**Calculated maximum gap near the Fermi level and defect formation energy of lithium interstitials in crystals that contain chlorine**

The table below gives the maximum gap near the Fermi level and defect formation energy of 6 lithium interstitials in crystals that contain chlorine. All values come from PBEsol calculations carried out in Quantum ESPRESSO.

```
crystal,crystal structure,defect,max. gap near the Fermi level (eV),defect formation energy (eV)
CaH2CClO3,C2/m,"Li interstitial, cell of 33 atoms",3.1,-0.4
Na2BrCl,P4/mmm,"Li interstitial, cell of 33 atoms",4.4,1.4
Na6ICl5,Cmmm,"Li interstitial, cell of 25 atoms",4.3,1.7
LaYCl6,P-6,"Li interstitial, cell of 25 atoms",4.2,0.0
LiCl,Immm,"Li interstitial, +1.6% biaxial strain in the (110) plane, cell of 33 atoms",5.1,6.5
K4NaCl5,C2/m,"Li interstitial, cell of 31 atoms",4.9,1.5
```

Crystals with a larger maximum gap near the Fermi level mostly have a higher defect formation energy as well. One exception concerns the Li interstitial in Na2BrCl and the Li interstitial in Na6ICl5: the Li interstitial in Na2BrCl has the larger maximum gap near the Fermi level, 4.4 eV compared with 4.3 eV, but its defect formation energy, 1.4 eV, is lower than the 1.7 eV of the Li interstitial in Na6ICl5. Throughout, the defects are neutral, and the pure elements serve as the reference for the atoms that are exchanged.